### Calculated transverse speed of sound, longitudinal speed of sound and refractive index at 193 nm of crystals of three elements

For this report, the transverse speed of sound, longitudinal speed of sound and refractive index at 193 nm of 6 crystals of three elements were calculated with r2SCAN using VASP 6.6.1, and the results are collected in the following table.

| crystal | structure | transverse speed of sound (km/s) | longitudinal speed of sound (km/s) | refractive index at 193 nm |
|---|---|---|---|---|
| BaNbO3 | cubic perovskite | 3.8 | 6.86 | 1.2 |
| MgSiAs2 | I-42d | 3.0 | 5.53 | 1.6 |
| CaTiO3 | cubic perovskite | 5.4 | 9.44 | 1.9 |
| GeSiO3 | cubic perovskite | 5.2 | 9.00 | 2.0 |
| CuAsN2 | I-42d | 3.4 | 6.58 | 2.2 |
| LaAlO3 | R-3c | 3.6 | 6.97 | 2.4 |

There is a tendency in the table for a higher transverse speed of sound to go together with a higher longitudinal speed of sound, even if not every crystal fits it. BaNbO3 does not follow this trend, however: its transverse speed of sound is higher than that of LaAlO3 (3.8 km/s against 3.6 km/s), yet its longitudinal speed of sound, 6.86 km/s, is lower than the 6.97 km/s of LaAlO3. The two ends of the range of longitudinal speed of sound are CaTiO3, with the highest longitudinal speed of sound of 9.44 km/s, and MgSiAs2, with the lowest longitudinal speed of sound of 5.53 km/s.